Minimum direct gaps calculated for crystals of three elements

Calculations with G0W0@PBE, run in VASP, gave the minimum direct gaps of 10 crystals of three elements, which are listed in the table. All structures used here had first been relaxed with PBE. The column for mean atomic mass was filled in from the formulas, not from the calculations.

| crystal | structure | mean atomic mass (u) | minimum direct gap (eV) |
|---|---|---|---|
| GaInO3 | R32 | 46.5 | 2.8 |
| Pb2SeS | R-3m | 131.4 | 0.8 |
| AlGa3P4 | P-4m2 | 45.0 | 2.2 |
| Cd2SeS | P3m1 | 84.0 | 1.4 |
| ScB5N6 | P3m1 | 15.3 | 2.9 |
| LiAsO2 | R-3m | 28.5 | 2.3 |
| Li3SI | R3 | 36.0 | 5.1 |
| MgSnO3 | R-3 | 38.2 | 4.4 |
| B2TeS2 | I4_1md | 42.7 | 2.8 |
| NaNO2 | Imm2 | 17.2 | 6.8 |

On the whole, the mean atomic mass was lower where the minimum direct gap was larger, although the tendency was not strict. Comparing Li3SI with ScB5N6 went against the tendency: the minimum direct gap of Li3SI was larger (5.1 eV against 2.9 eV), yet its mean atomic mass was higher (36.0 u against 15.3 u). The largest minimum direct gap in the table was found for NaNO2 (6.8 eV), the smallest minimum direct gap for Pb2SeS (0.8 eV).